Using SevenNet and SevenNet-l3i5, we determined the mean nearest-neighbour distance and surface energy of 10 films that contain zirconium. The table summarizes these results.

| crystal | crystal structure | film | mean nearest-neighbour distance (Å) | surface energy (J/m²) |
|---|---|---|---|---|
| Zr2Si(101) | I4/mcm | 10.3 Å | 2.722 | 1.716 |
| ZrHfO4(100) | P2_1 | 15.3 Å | 2.067 | 1.477 |
| ZrNb(001) | P2_1/m | 5.7 Å | 2.767 | 1.498 |
| ZrTiSi4(010) | Amm2 | 7.2 Å | 2.512 | 1.951 |
| ZrTiSi2(010) | Pmc2_1 | 10.3 Å | 2.534 | 2.046 |
| ZrHfCN(11-20) | R3m | 8.1 Å | 2.197 | 2.715 |
| ZrRu(110) | CsCl type | 11.4 Å | 2.784 | 1.859 |
| Zr2HfAl3Ni3(010) | Amm2 | 17.7 Å | 2.547 | 1.697 |
| Zr4TaC5(110) | I4/mmm | 9.2 Å | 2.243 | 1.663 |
| Zr4CN(100) | Cmmm | 7.6 Å | 2.237 | 1.267 |

We found no systematic connection between the surface energy and the mean nearest-neighbour distance here. Of the crystals listed, ZrRu(110) had the largest mean nearest-neighbour distance (2.784 Å) and ZrHfO4(100) the smallest (2.067 Å).